Band gap and density results for crystals of two elements

The table below lists the band gap and density of 9 crystals of two elements, calculated with PBE+D3(BJ) in VASP 6.6.1.

```
crystal,structure,band gap (eV),density (g/cm³)
CuI,zinc blende,1.270,5.9
BiI3,R-3,2.358,5.8
TiBr4,P2/c,1.672,4.2
CdO,P4/nmm,0.000,7.7
MgO,Pm-3n,2.953,2.3
SnO,Cmce,1.168,6.4
GeC,P6_3/mmc,0.973,4.0
La3Al,Cu3Au type,0.000,6.3
TaS2,Pa-3,0.000,7.5
```

As a rule, where the density was higher, the band gap was smaller. The trend did not hold for CuI compared with GeC. Although CuI had the higher density (5.9 g/cm³ versus 4.0 g/cm³), its band gap (1.270 eV) was larger than that of GeC (0.973 eV). The highest density in the table belonged to CdO, at 7.7 g/cm³, and the lowest to MgO, at 2.3 g/cm³.